For 9 films that contain scandium I computed the electron affinity, surface energy and minimum direct gap using PBE as implemented in VASP 6.6.1. The values are collected below.

| crystal | crystal structure | film | electron affinity (eV) | surface energy (J/m²) | minimum direct gap (eV) |
|---|---|---|---|---|---|
| YSc2AlN4(11-20) | R3m | 6.4 Å | 2.2 | 1.93 | 1.5 |
| YScO3(100) | Pnma | 11.5 Å | 2.4 | 1.17 | 3.4 |
| Sc4AlN5(110) | I4/mmm | 4.5 Å | 2.7 | 1.07 | 0.8 |
| ScB2N3(110) | C2/m | 7.6 Å | 2.8 | 1.20 | 2.2 |
| Y2ScAlN4(11-20) | R-3m | 4.9 Å | 2.8 | 2.27 | 0.4 |
| Sc3GaN4(100) | I4/mmm | 11.2 Å | 3.0 | 0.99 | 0.9 |
| ScGaO3(100) | C2/m | 12.7 Å | 3.1 | 0.51 | 3.4 |
| ScPO4(110) | I4_1/amd | 9.4 Å | 3.7 | 0.75 | 4.1 |
| ScAl3Ga2N6(010) | C2/m | 13.4 Å | 4.5 | 2.56 | 0.4 |

I see the surface energy and the minimum direct gap moving in opposite directions in most cases: a crystal with a higher surface energy usually has a smaller minimum direct gap. YSc2AlN4(11-20) does not fit this: its surface energy is higher than that of Sc4AlN5(110) (1.93 J/m² against 1.07 J/m²), yet its minimum direct gap is larger (1.5 eV against 0.8 eV). YScO3(100) and Sc3GaN4(100) likewise break the pattern. Of the two, YScO3(100) has the higher surface energy, 1.17 J/m² against 0.99 J/m² for Sc3GaN4(100). Even so, the minimum direct gap I obtained for YScO3(100), 3.4 eV, is larger than the 0.9 eV of Sc3GaN4(100). In this set the surface energy is lowest for ScGaO3(100) (0.51 J/m²) and highest for ScAl3Ga2N6(010) (2.56 J/m²).